Density, effective electron mass and minimum direct gap of crystals that contain germanium

The table lists density, effective electron mass and minimum direct gap for 13 crystals that contain germanium. All values were calculated with PBEsol in Quantum ESPRESSO.

```
crystal      structure  density (g/cm³)  electron mass (mₑ)  minimum direct gap (eV)
SiGeO4            P6_3             2.75               0.550                     4.44
GeO2             Fd-3m             2.77               0.326                     2.82
GeO2             I-42d             3.60               0.496                     4.04
GeF2        P2_12_12_1             3.78               0.954                     4.25
Al4GeO8           C2/m             3.94               0.408                     3.95
Y2SiGeO7          C2/m             4.37               0.480                     4.45
Mg3ZnGe2O8        R-3m             4.80               0.295                     2.37
Ga4GeO8           C2/m             5.60               0.262                     2.30
Si2GeSnO8         Cmmm             5.60               0.303                     2.52
GeC                R3m             5.92               0.350                     3.22
GeC             P6_3mc             5.92               0.354                     3.13
Ba6SiGeO10       I-42m             5.98               0.492                     3.23
ZrHfGe2O8        I-4m2             6.44               0.499                     4.27
```

A larger minimum direct gap mostly goes with a larger effective electron mass here. The trend is not followed by Y2SiGeO7 and GeF2. The minimum direct gap of Y2SiGeO7 is larger (4.45 eV, against 4.25 eV for GeF2), while the effective electron mass of Y2SiGeO7, at 0.480 mₑ, is smaller than the 0.954 mₑ of GeF2.